Table of elastic constant C11, elastic constant C44 and Young's modulus: crystals with the fcc structure

The table gives elastic constant C11, elastic constant C44 and Young's modulus for 6 crystals with the fcc structure, calculated with LDA in VASP.

```
crystal  C11 (GPa)  C44 (GPa)  Young's modulus (GPa)
Mg              49         26                     41
Li              18         12                     16
Ti             145         55                     96
Tc             493        184                    397
Sc              80         41                     72
Rh             504        225                    466
```

The elastic constant C44 is highest for Rh and lowest for Li. Ranking the crystals by Young's modulus gives the same sequence as ranking them by elastic constant C44.